The table lists the net spin moments per atom of 7 crystals that contain selenium, calculated at the PBEsol level with CP2K. Prior to these calculations, all structures had been relaxed using r2SCAN. The mean atomic mass requires no calculation and is obtained from the chemical formula.

| crystal | structure | mean atomic mass (u) | net moment per atom (μB) |
|---|---|---|---|
| Ta2NbVSe8 | P-1 | 94.8 | 0.2 |
| Nb4VSe8 | P6_3/mmc | 81.1 | 0.1 |
| MnInAsSe | R3m | 80.9 | 1.2 |
| NbV3Se8 | C2/m | 73.1 | 0.3 |
| V4GaSe8 | F-43m | 69.6 | 0.4 |
| VSe | Cmcm | 65.0 | 0.0 |
| Sr2NiSeO6 | I4/m | 40.9 | 0.2 |

The present results reveal no clear association between net spin moment per atom and mean atomic mass. The largest net spin moment per atom in the table, 1.2 μB, belongs to MnInAsSe, and the smallest, 0.0 μB, to VSe.